Calculations with SevenNet-l3i5+D3(BJ) in SevenNet supplied the substitution energy and distance to the site's neighbours shown below for 7 arsenic-doped crystals.

```
crystal,crystal structure,defect,substitution energy (eV),mean distance to neighbours (Å)
Hf2Se3S,P3m1,"As-doped, cell of 24 atoms",2.41,2.6696
Al4Se3S,P3m1,"As-doped, cell of 32 atoms",2.05,2.4247
GaIn3Se3S,P3m1,"As-doped, cell of 32 atoms",1.68,2.6343
LiInO2,R-3m,"As-doped, cell of 28 atoms",4.47,2.5287
LaClO,P4/nmm,"As-doped, cell of 24 atoms",8.02,2.6622
BN,wurtzite,"As-doped, cell of 72 atoms",8.70,1.9267
Mo2Te3Se,P3m1,"As-doped, cell of 24 atoms",0.71,2.5500
```

No consistent connection between the substitution energy and the distance to the site's neighbours can be seen among these crystals. The substitution energy ranges from 0.71 eV for As-doped Mo2Te3Se to 8.70 eV for As-doped BN. The 4 crystals that contain selenium have a mean substitution energy of 1.71 eV, against 7.06 eV for the others.

The energies given are for neutral defects, with atoms added or removed by exchange with the pure elements.